The table lists the defect formation energy, maximum shift of a host atom and outward shift of the neighbours of 15 point defects in crystals that contain silicon. All values were calculated with PBE in Quantum ESPRESSO.

```
crystal     crystal structure                                                defect  defect formation energy (eV)  max. shift of a host atom (Å)  mean outward shift of neighbours (Å)
TiWSi2                   Imm2                           W vacancy, cell of 31 atoms                           1.7                           0.19                                −0.075
SiO2                 P4_2/mnm                          Si vacancy, cell of 23 atoms                           5.6                           0.15                                 0.117
Si3Ge4Sn                  R3m            Ge vacancy (site 6 of 8), cell of 47 atoms                           2.4                           2.18                                −0.630
TaSiC2                   P3m1                    C-on-Si antisite, cell of 36 atoms                           4.0                           0.56                                −0.254
Si2Ge3SnN8                 Pm            Ge vacancy (site 2 of 3), cell of 27 atoms                           8.8                           0.21                                 0.103
Si                    diamond                          Si vacancy, cell of 53 atoms                           3.3                           0.10                                −0.099
Si3N4                  P6_3/m                    N-on-Si antisite, cell of 28 atoms                           7.4                           0.23                                −0.025
MoSiGe                   I4mm                          Ge vacancy, cell of 26 atoms                           2.4                           0.19                                −0.017
Si5GeN8                   I-4   N vacancy (next to 1 Ge and 2 Si), cell of 27 atoms                           3.9                           0.34                                −0.084
Si7Ge2Sn                  R3m           Ge vacancy (next to 4 Si), cell of 29 atoms                           3.1                           0.63                                −0.315
SiSn7                   P-43m  Sn vacancy (next to 1 Si and 3 Sn), cell of 31 atoms                           1.4                           0.69                                −0.604
CoSi                    P2_13                          Co vacancy, cell of 31 atoms                           1.4                           0.09                                −0.035
SiGeSn2                   R3m                   Sn-on-Ge antisite, cell of 28 atoms                           0.2                           0.13                                 0.129
Ti3WSi4                  Pmm2                           W vacancy, cell of 31 atoms                           1.7                           0.17                                −0.061
SiGe                     Pmma                          Ge vacancy, cell of 31 atoms                           3.0                           0.44                                −0.289
```

A larger outward shift of the neighbours tended to go with a smaller maximum shift of a host atom in this table. Not every pair followed it. The Ge vacancy in Si2Ge3SnN8 had a larger outward shift of the neighbours than the Si vacancy in Si (0.103 Å against −0.099 Å), but a maximum shift of a host atom of 0.21 Å, which was larger than the 0.10 Å of the Si vacancy in Si. At the two ends of the range of maximum shift of a host atom stood the Ge vacancy in Si3Ge4Sn with 2.18 Å and the Co vacancy in CoSi with 0.09 Å. The energies listed are for neutral defects, taking the pure elements as the source and sink of exchanged atoms.